### Computed mean nearest-neighbour distance and density for crystals that contain ytterbium

For 8 crystals that contain ytterbium, the table lists mean nearest-neighbour distance and density. These are calculated values, obtained with MACE-MPA-0 in MACE 0.3.16. The mean atomic mass follows from the formula alone and needs no calculation of this kind.

```
crystal             mean atomic mass (u)  mean nearest-neighbour distance (Å)  density (g/cm³)
Yb2SO (P4/mmm)                        99                                2.604             9.08
YbBi2ClO4 (P4/mmm)                    86                                2.409             8.09
YbS (rock salt)                      103                                2.828             7.53
Ba2YbRuO6 (Fm-3m)                     64                                2.180             7.27
YbLuAl2O6 (P-3m1)                     50                                1.937             7.10
YbC6 (P6_3/mmc)                       35                                1.616             5.78
YbYAl2O6 (P-3m1)                      41                                1.944             5.68
YbMg2 (P6_3/mmc)                      74                                3.246             4.38
```

On the whole, crystals with a higher mean atomic mass also have a larger mean nearest-neighbour distance, though not without exceptions. Yb2SO goes against this: its mean atomic mass is higher than that of YbMg2 (99 u against 74 u), yet its mean nearest-neighbour distance is smaller (2.604 Å against 3.246 Å). Of all the crystals here, YbMg2 has the largest mean nearest-neighbour distance (3.246 Å) and YbC6 the smallest (1.616 Å).